## Calculated density of states near the Fermi level, substitution energy and change in volume per atom across point defects in crystals that contain zirconium

We compute the density of states near the Fermi level, substitution energy and change in volume per atom of 7 point defects in crystals that contain zirconium with PBEsol, using the unnamed code, and collect the results in the table.

| crystal | crystal structure | defect | DOS within 0.4 eV of the Fermi level (states/eV per atom) | substitution energy (eV) | change in volume (%) |
|---|---|---|---|---|---|
| ZrAg5 | P4/mmm | Cd-doped, cell of 24 atoms | 0.5 | -0.18 | 0.579 |
| Zr5Al2C3 | R-3m | P-doped, cell of 30 atoms | 0.4 | -0.10 | 1.953 |
| ZrHfSn | P-62m | Ti-doped, cell of 27 atoms | 0.6 | -0.05 | -0.822 |
| ZrTa2C3 | P-3m1 | Sc-doped, cell of 24 atoms | 0.3 | 0.05 | -0.466 |
| ZrB2 | P6/mmm | P-doped, cell of 24 atoms | 0.2 | 1.96 | 2.624 |
| Zr2Hf2CN3 | R3m | B-doped, cell of 32 atoms | 0.3 | 2.68 | 1.200 |
| Zr8C3N5 | Cm | Si-doped, cell of 48 atoms | 0.3 | 3.27 | 1.981 |

Crystals with a higher density of states near the Fermi level mostly have a lower substitution energy. An exception is Si-doped Zr8C3N5, whose density of states near the Fermi level of 0.3 states/eV per atom is higher than that of P-doped ZrB2 (0.2 states/eV per atom), while its substitution energy, 3.27 eV, is higher than that of P-doped ZrB2, 1.96 eV.

Defect energies refer to neutral defects, with atoms exchanged with the pure elements.